### Formation energy, shear modulus and elastic constant C33 of crystals that contain selenium

What we had here were 7 crystals that contain selenium, and for each of them we calculated the formation energy, shear modulus and elastic constant C33 with PBE, using VASP 6.6.1.

```
crystal            formation energy (eV/atom)  shear modulus (GPa)  C33 (GPa)
Mg3SeO2 (P-3m1)                         -1.92                46.27     198.83
Zn4Te2SeS (P3m1)                        -0.55                23.90     102.20
CdSe (P3_221)                           -0.51                17.65      71.52
Mg2SeS (P3m1)                           -1.33                17.62      75.05
Zn2Cd2Te3Se (R3m)                       -0.49                17.55      75.81
NaInSe (P4/mmm)                         -0.47                 9.92      93.62
TlSe (I4/mcm)                           -0.27                 9.00      57.84
```

As a tendency rather than a strict rule, the crystals with the higher formation energies had the lower shear moduli. One exception was Zn4Te2SeS against Mg2SeS. Zn4Te2SeS had the higher formation energy (-0.55 eV/atom against -1.33 eV/atom), yet its shear modulus was higher, 23.90 GPa against 17.62 GPa. TlSe stood out with the highest formation energy of the set, -0.27 eV/atom, and Mg3SeO2 with the lowest formation energy, -1.92 eV/atom.